### Calculated band gap and volume per atom of crystals of space group P2_1/c

The band gap and volume per atom of 6 crystals of space group P2_1/c were calculated with PBEsol in VASP, and the results are collected in the following table.

| crystal | band gap (eV) | volume per atom (Å³) |
|---|---|---|
| TaPO | 0.00 | 14.0 |
| Ag3O4 | 0.00 | 12.9 |
| K2TiCl6 | 2.17 | 25.9 |
| Ti2SeS | 0.00 | 15.7 |
| TiVO4 | 0.00 | 10.0 |
| K2SnBr6 | 1.71 | 32.5 |

If we order the crystals by band gap, the volume per atom mostly increases along the list, so a larger band gap tends to come with a larger volume per atom. K2TiCl6 and K2SnBr6 go against this tendency. K2TiCl6 has the larger band gap (2.17 eV against 1.71 eV), yet its volume per atom is smaller: 25.9 Å³ against 32.5 Å³. Among the crystals, 3 contain oxygen. Their mean volume per atom is 12.3 Å³, against 24.7 Å³ for the others.

As a rule, PBEsol gives band gaps that are smaller than those found by measurement.